Table of effective hole mass and band gap for crystals that contain molybdenum

I calculated the effective hole mass and band gap of 6 crystals that contain molybdenum with r2SCAN in GPAW 26.7.0, and the table below lists the results. The crystal structures had been relaxed with PBEsol before these calculations.

| crystal | hole mass (mₑ) | band gap (eV) |
|---|---|---|
| Sr2WMoO8 (I-4) | 2.485 | 4.241 |
| SrMoO4 (I4_1/a) | 2.500 | 4.050 |
| K2MoO4 (spinel) | 3.015 | 4.921 |
| Rb2MoO4 (spinel) | 3.038 | 4.901 |
| Na2MoSnO6 (R-3) | 3.076 | 2.689 |
| Na2MoO4 (spinel) | 7.066 | 4.763 |

I checked whether the band gap tracks the effective hole mass, and in this set it does not in any clear way. The effective hole mass hardly separates Rb2MoO4 from Na2MoSnO6 (3.038 mₑ against 3.076 mₑ), while the band gap does: 4.901 eV against 2.689 eV.